Crystals of space group F-43m that contain oxygen, calculated band gap, lattice parameter a, formation energy and density

Calculated values (WC, GPAW 26.7.0) of the band gap, lattice parameter a, formation energy and density are listed for 11 crystals of space group F-43m that contain oxygen.

| crystal | band gap (eV) | a (Å) | formation energy (eV/atom) | density (g/cm³) |
|---|---|---|---|---|
| ZnAl4CdO8 | 3.175 | 8.2629 | −2.576 | 4.871 |
| TiSiO4 | 4.100 | 7.9263 | −2.881 | 1.867 |
| ZnGa4CdO8 | 1.875 | 8.5341 | −1.772 | 6.248 |
| SiSn6O8 | 1.292 | 10.2786 | −1.601 | 5.311 |
| BaSrZnWO6 | 2.915 | 8.0145 | −2.516 | 7.357 |
| BaZrSnPbO6 | 3.119 | 8.2479 | −2.432 | 7.700 |
| ZrSiO4 | 5.143 | 8.2452 | −3.015 | 2.172 |
| Sc4ZnCdO8 | 3.031 | 8.8312 | −2.941 | 4.683 |
| SiGe6O8 | 2.286 | 9.8276 | −1.497 | 4.142 |
| SiPb6O8 | 2.086 | 10.5641 | −1.450 | 7.883 |
| BaCaCoWO6 | 0.000 | 7.9114 | −2.311 | 6.924 |

Range of the band gap: from 0.000 eV for BaCaCoWO6 to 5.143 eV for ZrSiO4. In most cases, the crystal with the larger band gap has the lower formation energy. SiGe6O8 and BaCaCoWO6 go against this. SiGe6O8 has the larger band gap (2.286 eV against 0.000 eV), yet its formation energy is higher: −1.497 eV/atom against −2.311 eV/atom. The tendency fails for ZnAl4CdO8 and Sc4ZnCdO8 too: with 3.175 eV against 3.031 eV, ZnAl4CdO8 has the larger band gap, but with −2.576 eV/atom against −2.941 eV/atom, its formation energy is higher than that of Sc4ZnCdO8. Down the group, the band gap has no steady direction: SiGe6O8 2.286 eV, SiSn6O8 1.292 eV, SiPb6O8 2.086 eV.